**Crystals that contain nitrogen and their calculated volumes per atom**

For 10 crystals that contain nitrogen, the volumes per atom were computed at the revPBE+D4 level with VASP 6.6.1. The results are collected in the table. Unlike the other values, the mean atomic mass follows from the chemical formula.

| crystal | volume per atom (Å³) | mean atomic mass (u) |
|---|---|---|
| BN (wurtzite) | 5.82 | 12.41 |
| AlN (rock salt) | 8.06 | 20.49 |
| BN (R3m) | 8.23 | 12.41 |
| GaN (rock salt) | 9.26 | 41.87 |
| AlN (wurtzite) | 10.23 | 20.49 |
| AlN (zinc blende) | 10.26 | 20.49 |
| TaN (rock salt) | 10.57 | 97.48 |
| TaN (NiAs type) | 10.72 | 97.48 |
| GaN (zinc blende) | 11.20 | 41.87 |
| Ta2N (CdI2 type) | 13.41 | 125.30 |

Of all entries, the volume per atom is largest for Ta2N (13.41 Å³) and smallest for BN (wurtzite) (5.82 Å³). The mean atomic mass is mostly higher where the volume per atom is larger. This tendency is not followed by AlN (zinc blende) and GaN (rock salt). Although AlN (zinc blende) has the larger volume per atom (10.26 Å³ against 9.26 Å³), its mean atomic mass is lower (20.49 u against 41.87 u). A mean volume per atom of 11.57 Å³ is found for the 3 crystals that contain tantalum, compared with 9.01 Å³ for the remainder.